Calculated outward shift of the neighbours and defect formation energy of point defects in crystals that contain molybdenum

The table lists the outward shift of the neighbours and defect formation energy of 13 point defects in crystals that contain molybdenum. All values were calculated with rev-vdW-DF2 in VASP.

```
crystal	crystal structure	defect	mean outward shift of neighbours (Å)	defect formation energy (eV)
VMoSe2S2	P-6m2	Mo-on-S antisite, cell of 24 atoms	-0.180	4.59
W3MoSe8	P-6m2	Mo-on-Se antisite (site 2 of 4), cell of 36 atoms	-0.151	4.85
Mo4Te7Se	Pm	Te vacancy (site 7 of 7), cell of 23 atoms	-0.076	2.95
Mo2Te2SeS	P3m1	S-on-Se antisite (site 1 of 2), cell of 36 atoms	-0.041	-0.39
WMoSe3S	P3m1	S-on-Se antisite (site 3 of 3), cell of 24 atoms	-0.024	-0.52
Mo2TeSe2S	P3m1	S vacancy, cell of 23 atoms	-0.009	3.65
W3MoS8	Pmm2	W vacancy (site 3 of 3), cell of 23 atoms	0.006	6.21
MoTeS	P-3m1	S vacancy, +3% biaxial strain in the (0001) plane, cell of 23 atoms	0.009	3.58
Nb2WMoSe8	Pmm2	Nb vacancy (site 2 of 2), cell of 23 atoms	0.019	4.09
NbWMo2S8	Pmm2	Mo vacancy (site 1 of 2), cell of 23 atoms	0.030	6.51
WMo3Te2Se6	P3m1	Te-on-Se antisite (site 3 of 6), cell of 36 atoms	0.082	0.68
WMo3Te6Se2	P3m1	Te-on-Se antisite (site 1 of 2), cell of 36 atoms	0.085	0.49
PtMoTeSe3	P3m1	Te-on-Pt antisite, cell of 24 atoms	0.202	0.56
```

Compare the outward shift of the neighbours with the defect formation energy. No clear pattern appears.